### A table of electron affinity and minimum direct gap for sheets that contain iodine

For 10 sheets that contain iodine, electron affinity and minimum direct gap were computed with GPAW at the LDA level and are collected below. Crystal structures were relaxed beforehand with PBE+D3(BJ).

| crystal | form | electron affinity (eV) | minimum direct gap (eV) |
|---|---|---|---|
| TeI | 2 layers | 4.80 | 0.485 |
| NbIBrO | 2 layers | 4.76 | 0.654 |
| MgHgI4 | single layer | 4.16 | 1.940 |
| BiSbI6 | 2 layers | 4.33 | 2.060 |
| SnPb3I8 | 2 layers | 4.19 | 2.090 |
| MgZnI4 | single layer | 4.49 | 2.216 |
| PbI2 | 2 layers | 3.88 | 2.342 |
| CdI2 | 4 layers | 4.03 | 2.361 |
| YBiI6 | 2 layers | 3.80 | 2.878 |
| YIO | single layer | 3.08 | 3.751 |

Where the minimum direct gap is larger, the electron affinity is usually smaller. This does not hold for MgZnI4 and MgHgI4: MgZnI4 has the larger minimum direct gap (2.216 eV against 1.940 eV), but its electron affinity is larger (4.49 eV against 4.16 eV). With 4.80 eV, the electron affinity of TeI is the largest in the set. At the other end, YIO has 3.08 eV.